Using VASP 6.6.1, the density and volume per atom of the 18 crystals of space group P1 collected in this table were computed with PBE. The column of mean atomic masses is derived from the formulas rather than computed. Calculations of this kind do not show whether all of these crystals can be made, and some of them exist only on paper.

| crystal | density (g/cm³) | volume per atom (Å³) | mean atomic mass (u) |
|---|---|---|---|
| Zn3CdTe4 | 5.4 | 31.20 | 102.4 |
| ZnCdSe4S2 | 3.9 | 29.60 | 69.7 |
| Sn3Se2S | 5.4 | 27.95 | 91.0 |
| ScHBr2 | 3.1 | 27.29 | 51.4 |
| SnPb2S3 | 6.5 | 26.83 | 104.9 |
| ZrHf3S8 | 4.6 | 26.66 | 73.6 |
| Al2Cl | 2.0 | 24.85 | 29.8 |
| Tm3BF | 7.3 | 24.55 | 107.3 |
| Al4Cl | 2.1 | 22.17 | 28.7 |
| Ge | 6.0 | 20.25 | 72.6 |
| Ga3CuAg5AuSn2 | 9.0 | 19.08 | 103.9 |
| Ge9Sn5C6 | 5.9 | 18.63 | 66.0 |
| Mg5NiS6 | 3.0 | 17.19 | 31.0 |
| Be3Br | 2.9 | 15.41 | 26.7 |
| Cu3AgPd4Pt2Ir2 | 14.2 | 14.63 | 124.9 |
| TaN | 15.0 | 10.80 | 97.5 |
| W2C3 | 13.0 | 10.34 | 80.7 |
| SmH3 | 6.5 | 9.86 | 38.3 |

Among these crystals, TaN has the highest density, 15.0 g/cm³, and Al2Cl the lowest density, 2.0 g/cm³. There is a general tendency for the density to be higher where the mean atomic mass is higher. Compared with SmH3, ZrHf3S8 has a higher mean atomic mass (73.6 u vs. 38.3 u) and still a lower density (4.6 g/cm³ vs. 6.5 g/cm³), contrary to the trend. The volume per atom explains why ZrHf3S8 is less dense than SmH3 even though its atoms are heavier. At 26.66 Å³ against 9.86 Å³, the larger room per atom in ZrHf3S8 lowers its density below that of SmH3.